I calculated the density and formation energy of 12 crystals of four elements with PBE, using the unnamed plane-wave code, and the table lists the results. Mean atomic masses are taken from the formula of each crystal. They are not calculated results.

\begin{tabular}{lrrrr}
\hline
crystal & structure & density (g/cm³) & mean atomic mass (u) & formation energy (eV/atom) \\
\hline
BaCaZnN2 & Cmcm & 4.54 & 54 & -0.4899 \\
YSc2Al2N5 & R3m & 4.61 & 30 & -1.4270 \\
Si2GeSn2C3 & Cm & 5.16 & 50 & 0.5564 \\
GaIn2Sb2As & P3m1 & 5.33 & 103 & -0.1503 \\
La2TiAlSe6 & P4/mmm & 5.63 & 83 & -1.2110 \\
Li2Pd3TeO8 & R-3m & 5.63 & 42 & -0.8643 \\
LaYAl2O6 & P4/mmm & 5.88 & 38 & -3.2130 \\
HfTi4Al2N7 & R3m & 6.43 & 37 & -1.4985 \\
TiCrMo2N4 & P2/m & 7.46 & 43 & -0.5972 \\
Co3PtSiGe3 & Pm & 9.30 & 77 & -0.3350 \\
TaWSi2Ge2 & C2/m & 10.41 & 94 & -0.1851 \\
ZrZn2AuPd4 & R-3m & 10.82 & 106 & -0.5010 \\
\hline
\end{tabular}

Of the crystals listed, Si2GeSn2C3 has the highest formation energy, 0.5564 eV/atom, and LaYAl2O6 the lowest, -3.2130 eV/atom. I see a general tendency for the mean atomic mass to be higher in crystals whose formation energy is higher. Si2GeSn2C3 has a higher formation energy than ZrZn2AuPd4 (0.5564 eV/atom against -0.5010 eV/atom), yet its mean atomic mass is lower: 50 u against 106 u. The 4 crystals that contain aluminium have a mean formation energy of -1.8374 eV/atom. The others average -0.3208 eV/atom. Some of these crystals exist only on paper, and calculations like these do not show whether all of them can be made.